We report the density, formation energy and volume per atom of 10 crystals that contain gold. The values were obtained from PBEsol calculations in SIESTA 5.4.2. The mean atomic mass in the table is not a result of the calculations. It follows directly from the chemical formula.

| crystal | structure | density (g/cm³) | formation energy (eV/atom) | volume per atom (Å³) | mean atomic mass (u) |
|---|---|---|---|---|---|
| BaAu2 | P6/mmm | 10.74 | −0.65 | 27.4 | 177.1 |
| In2CuAu | Cmmm | 9.90 | −0.02 | 20.6 | 122.5 |
| Cu7Au | Fm-3m | 10.98 | 0.02 | 12.1 | 80.2 |
| AuPd3Pt | Pmmm | 15.73 | −0.03 | 15.0 | 142.3 |
| Au2PdPt12 | C2/m | 20.65 | 0.01 | 15.2 | 189.4 |
| AgAuSn2 | P3m1 | 9.90 | −0.06 | 22.7 | 135.6 |
| NiAuPdGe | P3m1 | 12.25 | 0.04 | 14.7 | 108.7 |
| Cu3Au3Sn2 | Pmm2 | 12.58 | 0.00 | 16.8 | 127.4 |
| In2CoAu | Cmmm | 10.23 | 0.05 | 19.7 | 121.4 |
| La3Ag2Au2Sn4 | Imm2 | 9.26 | −0.68 | 24.5 | 136.5 |

Of all crystals listed, BaAu2 has the largest volume per atom (27.4 Å³), while Cu7Au has the smallest volume per atom (12.1 Å³). There is a tendency for the volume per atom to be smaller where the formation energy is higher.

A departure from this pattern appears for In2CoAu and AuPd3Pt. The formation energy is higher for In2CoAu (0.05 eV/atom) than for AuPd3Pt (−0.03 eV/atom), yet the volume per atom is larger for In2CoAu (19.7 Å³) than for AuPd3Pt (15.0 Å³). For the 3 crystals that contain palladium, the mean volume per atom is 15.0 Å³. The remaining crystals average 20.5 Å³.